Calculated quantities: minimum optical phonon frequency, maximum zone-centre phonon frequency without LO shift, c-axis Drude plasma energy and product of resistivity and mean free path. Set: 13 crystals that contain titanium. Method: r2SCAN. Program: unnamed code.

| crystal | structure | min. optical phonon at Γ (cm⁻¹) | max. phonon at Γ, no LO shift (cm⁻¹) | c-axis Drude plasma energy (eV) | resistivity × mean free path (×10⁻¹⁶ Ω m²) |
|---|---|---|---|---|---|
| TiNb2C3 | P-3m1 | 122 | 643 | 6.257 | 9.3 |
| Ti2VC2N | I4mm | 236 | 678 | 3.922 | 9.5 |
| TiAl2Rh | P-6m2 | 136 | 348 | 3.529 | 9.9 |
| TiAl2Rh | P4/mmm | 151 | 395 | 4.121 | 10.0 |
| TiPtRuSi2 | I-4m2 | 73 | 580 | 5.354 | 12.7 |
| HfTi2C2N | I4mm | 182 | 692 | 5.308 | 12.9 |
| TiTaSi | P3m1 | 107 | 380 | 1.441 | 13.3 |
| TiNbAl2 | I-4m2 | 178 | 359 | 4.528 | 13.4 |
| TiAlIr | I4mm | 182 | 379 | 3.913 | 15.0 |
| TiMoSi | P3m1 | 150 | 430 | 3.423 | 16.0 |
| TiCu | P3m1 | 83 | 275 | 1.512 | 16.5 |
| TiMoC | I-4m2 | 155 | 755 | 3.116 | 16.6 |
| TiTaMoP3 | P3m1 | 137 | 401 | 2.259 | 30.3 |

On the whole, c-axis Drude plasma energy decreases as product of resistivity and mean free path increases. Entries with a larger product of resistivity and mean free path mostly show a lower c-axis Drude plasma energy. The tendency does not hold for TiNbAl2 compared with TiAl2Rh (P-6m2). Although the product of resistivity and mean free path of TiNbAl2 is larger (13.4 ×10⁻¹⁶ Ω m² against 9.9 ×10⁻¹⁶ Ω m²), its c-axis Drude plasma energy, 4.528 eV, is higher than the 3.529 eV of TiAl2Rh (P-6m2). TiTaSi and TiNbAl2 have nearly the same product of resistivity and mean free path (13.3 ×10⁻¹⁶ Ω m² and 13.4 ×10⁻¹⁶ Ω m²) but clearly different c-axis Drude plasma energies (1.441 eV and 4.528 eV).

These results do not establish that all listed crystals can be made, and some of them exist only on paper.